## Crystals of three elements: effective electron mass, band gap and effective hole mass

The following table gives the effective electron mass, band gap and effective hole mass for 6 crystals of three elements. Every entry is the result of an MVS calculation performed with VASP. The crystal structures used here had previously been relaxed with PBEsol.

| crystal | electron mass (mₑ) | band gap (eV) | hole mass (mₑ) |
|---|---|---|---|
| SrPb3S4 (Pm-3m) | 0.16 | 0.49 | 0.126 |
| VCu3S4 (P-43m) | 1.84 | 1.20 | 0.754 |
| Sr3PbS4 (Pm-3m) | 0.20 | 1.60 | 0.150 |
| NbCu3S4 (P-43m) | 1.26 | 1.90 | 0.824 |
| TaCu3S4 (P-43m) | 1.26 | 2.23 | 0.838 |
| GaBN2 (P3m1) | 0.37 | 3.88 | 0.698 |

No crystal in the table exceeds VCu3S4 in effective electron mass (1.84 mₑ), and none falls below SrPb3S4 (0.16 mₑ). I find that effective electron mass and effective hole mass tend to rise together: where the effective electron mass is larger, the effective hole mass is usually larger as well. A counterexample: VCu3S4 (effective electron mass 1.84 mₑ, effective hole mass 0.754 mₑ) and TaCu3S4 (effective electron mass 1.26 mₑ, effective hole mass 0.838 mₑ). The effective electron mass of VCu3S4 is larger, yet its effective hole mass is smaller.